# Computed maximum zone-centre phonon frequency without LO shift and formation energy across a set of crystals of space group P4/mmm

This table reports the maximum zone-centre phonon frequency without LO shift and formation energy of 16 crystals of space group P4/mmm, calculated with SevenNet-0 using SevenNet 0.13.0.

| crystal | max. phonon at Γ, no LO shift (cm⁻¹) | formation energy (eV/atom) |
|---|---|---|
| Ba2LiScO4 | 764 | -2.70 |
| ScAlGa2O6 | 758 | -1.50 |
| LiHf2GaO6 | 758 | -2.29 |
| NaLaZr2O6 | 751 | -3.12 |
| LuYTi2O6 | 702 | -2.92 |
| Ca2ZrTaO6 | 688 | -2.93 |
| SrCaTa2O6 | 657 | -2.84 |
| LiAlPb2O6 | 643 | -0.71 |
| CsLaSi2O6 | 636 | -2.33 |
| HfVB2 | 544 | -0.10 |
| Mn6PtRuN2 | 485 | -0.23 |
| KLaCd2O4 | 474 | -1.75 |
| Mn3Al6CoCu2 | 359 | -0.33 |
| FeNi | 284 | -0.06 |
| MnFeCo6 | 221 | -0.01 |
| In6Ni | 147 | -0.05 |

There is a general tendency for the formation energy to be lower where the maximum zone-centre phonon frequency without LO shift is higher. An exception is ScAlGa2O6: its maximum zone-centre phonon frequency without LO shift (758 cm⁻¹) is higher than that of SrCaTa2O6 (657 cm⁻¹), yet its formation energy, -1.50 eV/atom, is higher than that of SrCaTa2O6 (-2.84 eV/atom). A mean formation energy of -2.31 eV/atom is found for the 10 entries that contain oxygen, while the remaining entries give -0.13 eV/atom. For ScAlGa2O6 and NaLaZr2O6, the maximum zone-centre phonon frequency without LO shift is nearly identical (758 cm⁻¹ and 751 cm⁻¹), whereas the formation energy differs markedly (-1.50 eV/atom and -3.12 eV/atom). Of all entries, NaLaZr2O6 has the lowest formation energy at -3.12 eV/atom, whereas MnFeCo6 reaches -0.01 eV/atom, the highest formation energy listed.